# Table of shear modulus and effective hole mass for crystals that contain silicon

The table lists the shear modulus and effective hole mass of 9 crystals that contain silicon, calculated with r2SCAN in the unnamed plane-wave code.

| crystal | shear modulus (GPa) | hole mass (mₑ) |
|---|---|---|
| ZnAlGaSiAs4 (I-4) | 47.25 | 0.22 |
| ZnSiP2 (I-42d) | 59.93 | 0.28 |
| ZnSiP2 (P-4m2) | 58.89 | 0.29 |
| SiSn5C6 (P31m) | 106.05 | 0.35 |
| Ca3SiSe (Imma) | 13.77 | 0.68 |
| La2Si3N4O3 (P-42_1m) | 89.26 | 1.38 |
| SiGeSn2O8 (Imm2) | 109.79 | 1.40 |
| HfSiGeSnO8 (Cmm2) | 129.72 | 1.59 |
| Hf2SiGeO8 (Cmmm) | 132.60 | 1.76 |

A higher shear modulus mostly goes with a larger effective hole mass, though not in every case. Compared with Ca3SiSe, ZnSiP2 (I-42d) has a higher shear modulus (59.93 GPa versus 13.77 GPa) and yet a smaller effective hole mass (0.28 mₑ versus 0.68 mₑ).